The surface energy and mean nearest-neighbour distance of films with (001) faces

This table contains the surface energy and mean nearest-neighbour distance of 10 films with (001) faces. All values were obtained from calculations with PET-OMAD-S in UPET.

| crystal | crystal structure | film | surface energy (J/m²) | mean nearest-neighbour distance (Å) |
|---|---|---|---|---|
| LiAlO2(001) | P4_12_12 | 4.7 Å | 1.7 | 1.7348 |
| Ca2PN3(001) | Cmce | 5.6 Å | 1.2 | 1.8544 |
| SnO2(001) | rutile | 4.8 Å | 2.1 | 1.9709 |
| ScInO3(001) | C2/m | 6.6 Å | 0.8 | 2.0937 |
| PtGe(001) | Pnma | 9.3 Å | 1.3 | 2.4919 |
| Ir(001) | fcc | 7.7 Å | 3.1 | 2.6357 |
| PdSn4(001) | Ccce | 9.6 Å | 0.8 | 2.6759 |
| ScSb(001) | rock salt | 8.8 Å | 0.6 | 2.8502 |
| Sn(001) | I4_1/amd | 12.9 Å | 0.5 | 3.0048 |
| NaIn(001) | Fd-3m | 7.4 Å | 0.5 | 3.1808 |

On the whole, the surface energy is lower where the mean nearest-neighbour distance is larger. The tendency does not hold for Ir(001) and Ca2PN3(001). The mean nearest-neighbour distance is 2.6357 Å for Ir(001) and 1.8544 Å for Ca2PN3(001), but the surface energy of Ir(001), 3.1 J/m², is higher than the 1.2 J/m² of Ca2PN3(001). The largest mean nearest-neighbour distance in the table belongs to NaIn(001), at 3.1808 Å, while the smallest is that of LiAlO2(001), at 1.7348 Å. With values of 2.6357 Å and 2.6759 Å, Ir(001) and PdSn4(001) are nearly alike in mean nearest-neighbour distance, whereas their surface energy of 3.1 J/m² and 0.8 J/m² sets them clearly apart.